Calculated surface energy and work function of films that contain hafnium

The table below lists the surface energy and work function of 14 films that contain hafnium, all calculated with PBE in SIESTA 5.4.2.

```
crystal,crystal structure,film,surface energy (J/m²),work function (eV)
Hf2TiC3(10-10),P-3m1,11.2 Å,3.908,3.34
HfNb2VC4(11-20),R3m,7.9 Å,3.125,3.49
HfTi4N5(001),Immm,22.9 Å,2.755,2.68
HfCo2Si2(100),I4/mmm,5.5 Å,2.687,4.29
ZrHfNbN3(11-20),P3m1,9.6 Å,2.491,2.68
HfTaN2(11-20),P-6m2,6.1 Å,2.443,3.55
HfMoP(10-10),P-62m,18.0 Å,2.347,3.48
ZrHfN(100),Pmn2_1,4.9 Å,2.330,2.85
HfNi2Sb(10-10),P6_3/mmc,11.0 Å,2.202,3.35
ZrHf(10-10),R-3m,3.6 Å,1.732,3.26
Hf2TiN3(010),Immm,8.9 Å,1.546,2.06
ZrHfCN(110),P4/mmm,9.2 Å,1.530,2.79
ZrHfN2(110),P4/mmm,6.8 Å,1.501,2.05
HfSnO4(100),Cmmm,3.4 Å,1.482,5.97
```

HfSnO4(100) has the largest work function in the table, at 5.97 eV, and ZrHfN2(110) has the smallest work function, at 2.05 eV. The work function and the surface energy vary largely independently of each other across the table. Splitting the table, we find a mean work function of 2.67 eV for the 7 crystals that contain nitrogen and of 3.88 eV for all others. For Hf2TiC3(10-10) and HfNi2Sb(10-10) the work function is nearly the same, 3.34 eV and 3.35 eV, whereas the surface energy differs clearly: 3.908 J/m² for Hf2TiC3(10-10) and 2.202 J/m² for HfNi2Sb(10-10).